## Calculated effective electron mass and volume per atom of crystals of space group R-3

Listed here are 16 crystals of space group R-3 together with their effective electron mass and volume per atom, each calculated with r2SCAN in VASP.

| crystal | electron mass (mₑ) | volume per atom (Å³) |
|---|---|---|
| MgGeO3 | 0.36 | 9.69 |
| LuScB2S6 | 1.05 | 20.08 |
| WSe3O12 | 0.53 | 10.16 |
| TiZnO3 | 3.21 | 10.35 |
| AlInS3 | 0.17 | 19.64 |
| Na2WSnO6 | 0.68 | 11.70 |
| LaTaSn2O6 | 0.50 | 15.36 |
| Li2SbAsO6 | 0.49 | 10.43 |
| Mg6TeSO12 | 0.47 | 10.25 |
| RbSn2Sb3O12 | 0.39 | 16.72 |
| La2ZnNiO6 | 1.29 | 11.53 |
| MgSnO3 | 0.32 | 11.28 |
| RbAlC2O6 | 1.40 | 12.18 |
| LaNbSn2O6 | 0.94 | 15.31 |
| LiLa2FeO6 | 1.49 | 11.22 |
| La2AlGaO6 | 1.20 | 11.35 |

The volume per atom ranges from 9.69 Å³ for MgGeO3 to 20.08 Å³ for LuScB2S6. Within this set, the volume per atom shows no evident dependence on the effective electron mass. Of the crystals in the table, 3 contain sulfur. Their mean volume per atom is 16.66 Å³, while that of the other crystals is 12.10 Å³.